Calculated formation energy and minimum direct gap: crystals of space group Cm

The table lists formation energy and minimum direct gap for 10 crystals of space group Cm, calculated with PBE in GPAW.

```
crystal	formation energy (eV/atom)	minimum direct gap (eV)
Sc2ZrSiO7	-3.240	4.526
BiSb3Te4Se2	-0.186	0.515
ScInS3	-1.183	1.113
ScInO3	-2.464	2.366
AlGa3O6	-2.069	2.223
Hg2Pb2Te3Se	-0.278	0.660
Y4S5O	-2.310	2.273
K4P3Br3	-0.952	1.839
ScInSe3	-1.049	0.566
MgCdSn3Se5	-0.574	0.639
```

In most cases, the larger the minimum direct gap, the lower the formation energy. Hg2Pb2Te3Se and ScInSe3 depart from this. The minimum direct gap of Hg2Pb2Te3Se is larger (0.660 eV against 0.566 eV), but its formation energy is higher (-0.278 eV/atom against -1.049 eV/atom). The mean minimum direct gap is 2.847 eV among the 4 crystals that contain oxygen and 0.889 eV among the others. Of the crystals listed, Sc2ZrSiO7 has the largest minimum direct gap and BiSb3Te4Se2 the smallest.